**Comparison of Poisson's ratio, Debye temperature and bulk modulus across crystals that contain tellurium**

For 9 crystals that contain tellurium, the Poisson's ratio, Debye temperature and bulk modulus were calculated with SevenNet-l3i5 in SevenNet 0.13.0. The results follow.

```
crystal       structure  Poisson's ratio  elastic Debye temperature (K)  bulk modulus (GPa)
Zn3Te2S           I-4m2             0.32                          232.4               52.16
Sn3Te2S           P-3m1             0.29                          203.7               44.12
GaCdBiTe            R3m             0.35                          142.4               35.01
Ge3SnTe2Se2          Pm             0.36                          141.2               30.51
NaLiY2Te4            Cm             0.25                          178.9               23.45
Ge3Bi2Te3Se3       C2/m             0.30                          186.4               42.65
HfTeO4             Cmmm             0.31                          421.8              157.85
Mg3CdCo2Te6          Pm             0.38                          143.2               33.51
Zn3CdTe4          P-43m             0.32                          188.5               41.82
```

No crystal in the table exceeds the bulk modulus of HfTeO4, which is 157.85 GPa. None falls below that of NaLiY2Te4, which is 23.45 GPa. The Debye temperature and the bulk modulus broadly increase together across the table. Compare NaLiY2Te4 and GaCdBiTe. The Debye temperature is higher for NaLiY2Te4 (178.9 K) than for GaCdBiTe (142.4 K), while the bulk modulus is lower for NaLiY2Te4 (23.45 GPa) than for GaCdBiTe (35.01 GPa).